Below are the Fermi velocity, maximum zone-centre phonon frequency without LO shift, density and volume per atom of 6 crystals that contain tin. None of these values is measured: each was calculated with SG4, using VASP 6.6.1.

```
crystal           mean Fermi velocity (×10⁵ m/s)  max. phonon at Γ, no LO shift (cm⁻¹)  density (g/cm³)  volume per atom (Å³)
AuSn (NiAs type)                           11.35                                 166.4            11.70                 22.39
CuAgPdSn (Pmmm)                             8.81                                 189.4            10.39                 15.84
CoCuAgSn (Pmmm)                             3.67                                 220.5            10.00                 14.50
RhSn (NiAs type)                            7.78                                 211.4             9.83                 18.72
PdSn (NiAs type)                            8.20                                 223.4             9.49                 19.69
NiSn (NiAs type)                            6.93                                 264.3             8.80                 16.74
```

As the maximum zone-centre phonon frequency without LO shift becomes higher, the Fermi velocity mostly becomes lower, with some exceptions. PdSn and CoCuAgSn go against this tendency. The maximum zone-centre phonon frequency without LO shift is higher for PdSn (223.4 cm⁻¹) than for CoCuAgSn (220.5 cm⁻¹), whereas the Fermi velocity of PdSn, 8.20 ×10⁵ m/s, is higher than that of CoCuAgSn, 3.67 ×10⁵ m/s. The Fermi velocity ranges from 3.67 ×10⁵ m/s for CoCuAgSn to 11.35 ×10⁵ m/s for AuSn.